Fermi velocity and density of states near the Fermi level across crystals of three elements, calculated values

The table below lists the Fermi velocity and density of states near the Fermi level of 6 crystals of three elements, which I calculated with HSE06 in the unnamed code. The geometries come from an earlier relaxation with r2SCAN.

```
crystal  structure  mean Fermi velocity (×10⁵ m/s)  DOS within 0.2 eV of the Fermi level (states/eV per atom)
La2InSi       Amm2                           2.794                                                        0.8
NiPtMo2       Pmm2                           4.754                                                        0.5
NbPtRu2     P4/mmm                           6.595                                                        0.5
InNiCu2     P4/mmm                           8.687                                                        0.3
Sc2PSe        R-3m                           6.714                                                        0.3
Cu2AgPt     I4/mmm                          11.946                                                        0.2
```

Of all entries, La2InSi shows the highest density of states near the Fermi level (0.8 states/eV per atom), while Cu2AgPt shows the lowest density of states near the Fermi level (0.2 states/eV per atom). Density of states near the Fermi level and Fermi velocity broadly move in opposite directions. Most crystals with a higher density of states near the Fermi level have a lower Fermi velocity.